We list below the minimum direct gap and effective hole mass of 15 crystals that contain oxygen. None of these numbers is measured: all come from r2SCAN calculations run in VASP.

| crystal | structure | minimum direct gap (eV) | hole mass (mₑ) |
|---|---|---|---|
| KLaGeO4 | P4/nmm | 2.516 | 1.8 |
| ScSbO3 | R-3 | 3.340 | 2.2 |
| LaTaSn2O6 | Fm-3m | 1.597 | 0.5 |
| Zn2Cd3Sn3O8 | C2 | 1.269 | 0.9 |
| PbTiO3 | cubic perovskite | 1.942 | 0.5 |
| YNbSi2O8 | I-4m2 | 3.163 | 2.5 |
| MgTi2ZnO6 | C2/c | 4.080 | 3.5 |
| CaTiAl2O6 | P4/mmm | 1.031 | 0.6 |
| MgZn4O5 | I-4m2 | 1.544 | 0.8 |
| Zr3SnPb2O9 | P4/mmm | 2.542 | 0.5 |
| YScB2O6 | R-3 | 5.168 | 1.7 |
| GeO2 | Pccn | 3.936 | 2.8 |
| Rb2CO3 | P6_3/mcm | 4.504 | 3.0 |
| CdSnO2 | P2_1/m | 1.264 | 0.9 |
| CaSeO4 | I4_1/a | 4.357 | 6.1 |

In most of the table, the effective hole mass grows with the minimum direct gap, so that a larger minimum direct gap tends to come with a larger effective hole mass. Zr3SnPb2O9 and Zn2Cd3Sn3O8 go against this. Although Zr3SnPb2O9 has the larger minimum direct gap of the two (2.542 eV and 1.269 eV), its effective hole mass of 0.5 mₑ is smaller than the 0.9 mₑ of Zn2Cd3Sn3O8. The 4 crystals that contain tin have a mean effective hole mass of 0.7 mₑ, the others one of 2.3 mₑ. Some of these crystals exist only on paper, and calculations like these do not show which of them can be made.